For 7 point defects in crystals that contain aluminium, the defect formation energy and maximum atomic spin moment were calculated with PBE. The calculations were run in ABINIT 10.8.3, and the results are collected in the table.

```
crystal    crystal structure                              defect  defect formation energy (eV)  max. spin moment of an atom (μB)
AlGa3AsP3                R3m        Al vacancy, cell of 31 atoms                         4.370                             0.071
AlP              zinc blende  Al-on-P antisite, cell of 32 atoms                         5.752                             0.150
AlBN2                  P-4m2         N vacancy, cell of 31 atoms                         3.925                             0.175
AlH3                   Fd-3m         H vacancy, cell of 63 atoms                         1.260                             0.060
AlInO3                   R3c        Al vacancy, cell of 39 atoms                        11.748                             0.371
AlF3               ReO3 type        Al vacancy, cell of 31 atoms                        17.590                             0.362
ScAlSb2                  R3m        Al vacancy, cell of 27 atoms                         2.789                             0.084
```

For the Al vacancy in AlInO3, a maximum atomic spin moment of 0.371 μB is calculated, which is the largest in the table. The smallest maximum atomic spin moment is that of the H vacancy in AlH3, 0.060 μB. A tendency can be seen for the defect formation energy to be higher in crystals whose maximum atomic spin moment is larger. An exception is found for the N vacancy in AlBN2 and the Al vacancy in AlGa3AsP3: the maximum atomic spin moment of the N vacancy in AlBN2 is larger (0.175 μB against 0.071 μB), yet its defect formation energy is lower (3.925 eV against 4.370 eV).

In the defect energies, the defects are neutral and the atoms are exchanged with the pure elements.